### Mean nearest-neighbour distance, minimum direct gap and effective electron mass across crystals of four elements

The table lists the mean nearest-neighbour distance, minimum direct gap and effective electron mass of 14 crystals of four elements, calculated with PBEsol in VASP. The mean atomic mass column is derived from the formula, not computed.

| crystal | structure | mean nearest-neighbour distance (Å) | mean atomic mass (u) | minimum direct gap (eV) | electron mass (mₑ) |
|---|---|---|---|---|---|
| CsZnPS4 | I-4 | 2.278 | 51.07 | 2.7 | 1.4 |
| AlInSn2O6 | R3 | 2.008 | 47.52 | 1.6 | 1.3 |
| Sr2LaNbO6 | I4/m | 2.146 | 50.30 | 3.3 | 0.9 |
| Ca2Mg2OF6 | Pmmn | 2.079 | 23.52 | 4.6 | 0.5 |
| LaScPbO4 | I4mm | 2.132 | 65.01 | 2.1 | 0.5 |
| BaCuSeF | P4/nmm | 2.552 | 74.71 | 1.3 | 0.4 |
| SrGaBO4 | Pnma | 1.671 | 33.16 | 3.8 | 0.4 |
| Zr2HfPb3O9 | P3m1 | 2.108 | 75.10 | 3.0 | 0.3 |
| BaMg2AsP | P4mm | 2.674 | 58.37 | 1.2 | 0.3 |
| ScAlIn2O6 | R-3 | 1.976 | 39.76 | 2.4 | 0.3 |
| HfGeSn2O8 | Pmmm | 2.004 | 51.38 | 1.2 | 0.2 |
| MgCd2SeS2 | Imm2 | 2.489 | 65.37 | 1.5 | 0.2 |
| BeCd5SeS5 | Cm | 2.395 | 67.53 | 1.2 | 0.1 |
| Zn3Cd2Te4Se | R3m | 2.631 | 101.03 | 0.5 | 0.1 |

BaMg2AsP tops the table in mean nearest-neighbour distance with 2.674 Å, while SrGaBO4 is at the bottom with 1.671 Å. Crystals with a higher mean atomic mass mostly have a larger mean nearest-neighbour distance as well. One exception is Zr2HfPb3O9 compared with BaMg2AsP: a higher mean atomic mass (75.10 u against 58.37 u), but a smaller mean nearest-neighbour distance (2.108 Å against 2.674 Å).

Whether every one of these crystals can actually be made is not settled by such calculations. Some exist only on paper.